Maximum shift of a host atom and outward shift of the neighbours calculated for copper vacancies

The table lists the maximum shift of a host atom and outward shift of the neighbours of 9 copper vacancies, as calculated with PBEsol in VASP.

| crystal | crystal structure | defect | max. shift of a host atom (Å) | mean outward shift of neighbours (Å) |
|---|---|---|---|---|
| Cu | fcc | Cu vacancy, cell of 26 atoms | 0.02 | −0.025 |
| SrCuSb | P6_3/mmc | Cu vacancy, cell of 23 atoms | 0.04 | −0.022 |
| Zr2CuSb3 | P-4m2 | Cu vacancy, cell of 23 atoms | 0.04 | 0.019 |
| Cu3Ge | P-6m2 | Cu vacancy (next to 12 Cu), cell of 35 atoms | 0.06 | −0.020 |
| AlInCu2O4 | R-3m | Cu vacancy, cell of 31 atoms | 0.07 | 0.051 |
| CeCu2Si2 | I4/mmm | Cu vacancy, cell of 24 atoms | 0.10 | −0.095 |
| Al3Ni2Cu | Cmmm | Cu vacancy, cell of 23 atoms | 0.11 | −0.030 |
| Cu6RhIr | P-6m2 | Cu vacancy (site 2 of 2), cell of 23 atoms | 0.12 | −0.024 |
| Mg3Cu5 | C222 | Cu vacancy (site 2 of 4), cell of 31 atoms | 0.33 | −0.005 |

For these crystals, the outward shift of the neighbours cannot be judged from the maximum shift of a host atom, as no clear trend is seen. The outward shift of the neighbours ranges from −0.095 Å for the Cu vacancy in CeCu2Si2 to 0.051 Å for the Cu vacancy in AlInCu2O4.